Each of the 19 crystals that contain tin in this table has its bulk modulus, elastic constant C13, longitudinal speed of sound and elastic constant C11 given, calculated with MACE-MPA-0 in MACE.

```
crystal      structure  bulk modulus (GPa)  C13 (GPa)  longitudinal speed of sound (km/s)  C11 (GPa)
Ge2Sn2Pb3C3       P3m1                61.0         43                               3.179       97.7
SrInSn        P6_3/mmc                35.4         21                               3.404       74.0
MnAg2SnS4        I-42m                51.8         47                               3.924       61.4
Ni2AuSn         P4/mmm               135.7        121                               3.996      199.0
GeSnSeS         P4/mmm                59.1         18                               4.225       90.3
Li2ZnSnS4          I-4                37.7         32                               4.549       53.5
MgSnS2          P4/mmm                55.4         36                               4.652       84.8
Sc2CoSn         P4/mmm                83.1         64                               4.765      154.4
Fe3Ni3Sn2        P-6m2               136.5         91                               4.817      196.5
Si3GeSn2         I-4m2                68.2         55                               4.960      107.1
BaSrTaSnO6      P4/mmm                95.7         41                               5.127      231.9
Si9Sn5             R3m                72.1         48                               5.255      113.0
IrSnO4          I4_1md               191.4        152                               5.776      339.8
LiSn2BiO6       P4/mmm               149.9         94                               5.930      274.1
SiGeSn2O8          I-4               191.2        132                               6.431      358.8
SrNb2SnO6       P4/mmm               184.1        119                               6.527      326.7
ZrHfSiSnO8       I-4m2               195.3        139                               6.744      311.7
ZrHfSnO6          P3m1               242.2        208                               6.777      374.6
Si6GeSnC6          R3m               157.8        101                               8.044      281.5
```

The bulk modulus ranges from 35.4 GPa for SrInSn up to 242.2 GPa for ZrHfSnO6. Crystals with a higher bulk modulus mostly have a higher elastic constant C11 too. Fe3Ni3Sn2 and BaSrTaSnO6 go against this. Fe3Ni3Sn2 has the higher bulk modulus, 136.5 GPa to 95.7 GPa, while its elastic constant C11 of 196.5 GPa is lower than the 231.9 GPa of BaSrTaSnO6. Averaged over the 7 crystals that contain oxygen, the bulk modulus is 178.5 GPa. Over the remaining ones it is 79.5 GPa.

Whether all of these crystals can be made is not something these calculations show. Some are known only on paper.